We consider 9 films that contain tellurium. Their ionisation energy and band gap were calculated at the revTPSS level with VASP and are listed in the table. Relaxation of the crystal structures had been carried out earlier, with r2SCAN.

| crystal | crystal structure | film | ionisation energy (eV) | band gap (eV) |
|---|---|---|---|---|
| Sn3TeSe2(11-20) | P-3m1 | 4.4 Å | 4.748 | 1.160 |
| SnPb2Te2Se(100) | Imm2 | 8.9 Å | 4.394 | 0.594 |
| PbTe(010) | NiAs type | 7.7 Å | 4.852 | 0.731 |
| HgCdTe2(11-20) | R3m | 9.4 Å | 5.153 | 1.100 |
| MgTe2(110) | Pa-3 | 7.4 Å | 4.850 | 1.095 |
| Sn3Te2Se(11-20) | P-3m1 | 8.7 Å | 4.574 | 0.704 |
| MgCd2Te2Se(11-20) | P3m1 | 8.9 Å | 5.586 | 1.955 |
| MgHgTe2(11-20) | R3m | 9.2 Å | 5.434 | 1.467 |
| AgInTe2(110) | I-42d | 9.1 Å | 5.223 | 1.224 |

Crystals with a larger band gap tend to have a higher ionisation energy as well, although the trend is not strict. Compared with PbTe(010), Sn3TeSe2(11-20) has a larger band gap (1.160 eV versus 0.731 eV) but an ionisation energy that is lower (4.748 eV versus 4.852 eV), contrary to the general tendency. The 3 crystals that contain magnesium have a mean band gap of 1.506 eV, the others one of 0.919 eV. The band gap ranges from 0.594 eV for SnPb2Te2Se(100) to 1.955 eV for MgCd2Te2Se(11-20).